Tabulated are calculated mean nearest-neighbour distance, surface energy and work function (r2SCAN, VASP 6.6.1) for 9 films that contain silicon.

| crystal | crystal structure | film | mean nearest-neighbour distance (Å) | surface energy (J/m²) | work function (eV) |
|---|---|---|---|---|---|
| BaAlSi(11-20) | P-6m2 | 6.4 Å | 2.763 | 0.851 | 3.1 |
| LaNiSi2(001) | Cmcm | 6.1 Å | 2.521 | 1.423 | 3.7 |
| Ti2Ag2SiGe(100) | Pmn2_1 | 3.8 Å | 2.594 | 1.374 | 4.0 |
| CrSi2(0001) | P6_422 | 10.5 Å | 2.396 | 2.000 | 4.2 |
| NiRuSiGe(100) | P2_1 | 9.4 Å | 2.388 | 1.633 | 4.3 |
| FeSi(001) | P2_13 | 8.8 Å | 2.296 | 2.044 | 4.4 |
| MoSiC2(11-20) | R3m | 9.3 Å | 1.894 | 1.951 | 4.5 |
| Ni2PtSi4(11-20) | R-3m | 3.7 Å | 2.265 | 1.562 | 5.1 |
| Pt2Si(10-10) | P-62m | 11.2 Å | 2.405 | 1.551 | 5.1 |

- FeSi(001) has the highest surface energy (2.044 J/m²), BaAlSi(11-20) the lowest (0.851 J/m²).
- Crystals with a higher surface energy mostly have a smaller mean nearest-neighbour distance.
- An exception is CrSi2(0001): its surface energy is higher than that of Ni2PtSi4(11-20) (2.000 J/m² against 1.562 J/m²), yet its mean nearest-neighbour distance is larger (2.396 Å against 2.265 Å).